**Density of states near the Fermi level and work function for a set of films that contain hafnium**

Values of density of states near the Fermi level and work function for 18 films that contain hafnium are given below. They were calculated with GPAW 26.7.0 at the LDA level. Structures were taken from an earlier relaxation with PBEsol.

| crystal | crystal structure | film | DOS within 0.2 eV of the Fermi level (states/eV per atom) | work function (eV) |
|---|---|---|---|---|
| HfTa2C3(10-10) | P-3m1 | 11.0 Å | 0.29 | 4.683 |
| Hf2AsP(11-20) | P6_3/mmc | 5.5 Å | 0.42 | 4.374 |
| HfTi4N5(001) | Immm | 7.6 Å | 0.53 | 3.400 |
| HfRu(110) | – | 11 Å, Hf at the surface | 0.60 | 4.594 |
| Hf3Be2Sn5(11-20) | – | 8 Å, Be at the surface | 0.72 | 4.262 |
| HfTiSi(001) | Cmcm | 10.7 Å | 1.20 | 4.093 |
| Hf5Ge3Pb2Te5(100) | – | 10 Å, Pb at the surface | 0.36 | 4.468 |
| HfWO4(010) | Cmmm | 10.4 Å | 0.69 | 3.946 |
| Hf3Rh2Sn5(11-20) | – | 8 Å, Rh at the surface | 0.60 | 4.518 |
| Hf2PtSi3(001) | – | 8 Å, Pt at the surface | 0.71 | 5.045 |
| ZrHfIn2(010) | P2_1/m | 8.2 Å | 0.97 | 4.327 |
| Li2Hf3Sn5(11-20) | – | 8 Å, Li at the surface | 0.67 | 3.654 |
| HfTiSi2(010) | – | 8 Å, Hf at the surface | 0.72 | 3.811 |
| Hf2TiTaSi4(100) | – | 7 Å, Ta at the surface | 0.63 | 4.207 |
| HfTa3(010) | Cmmm | 9.5 Å | 1.55 | 4.640 |
| Hf4Ta6C5(11-20) | – | 8 Å, Hf at the surface | 0.90 | 3.501 |
| HfTiSi4(110) | F222 | 4.2 Å | 0.44 | 3.923 |
| HfSn(11-20) | – | 8 Å, Hf at the surface | 0.52 | 3.925 |

For these crystals, the work function and the density of states near the Fermi level appear unrelated.